This table gives the band gaps of 8 crystals of space group Cm. The values are results of calculations with MS2 in GPAW. A prior relaxation with PBE provided the crystal structures. The mean atomic mass depends only on the formula. It is therefore not an outcome of the calculations.

| crystal | mean atomic mass (u) | band gap (eV) |
|---|---|---|
| Nb2SbPS2 | 67.1 | 0.0 |
| TaNbSbPS2 | 81.8 | 0.0 |
| Na2Sb2TeS3 | 64.2 | 1.0 |
| Na2Bi2TeS3 | 86.0 | 1.3 |
| Si5SnC6 | 27.6 | 1.6 |
| YAlGa2N4 | 38.9 | 1.8 |
| Y2AlBN4 | 34.0 | 1.9 |
| GaAlN2 | 31.2 | 3.1 |

An inverse trend is visible. Crystals with a higher mean atomic mass mostly show a smaller band gap. Not every pair follows this. Na2Bi2TeS3 has a mean atomic mass of 86.0 u, and Nb2SbPS2 one of 67.1 u. The band gap of Na2Bi2TeS3 is larger, however, at 1.3 eV compared with 0.0 eV. Another exception appears when Y2AlBN4 is compared with Si5SnC6. Y2AlBN4 has a higher mean atomic mass (34.0 u against 27.6 u). Its band gap is still larger (1.9 eV against 1.6 eV). Consider the 3 crystals that contain antimony. Their mean band gap is 0.3 eV. The remaining crystals average 1.9 eV.

Whether all of these crystals can be made is not shown by such calculations. Some of them are purely theoretical.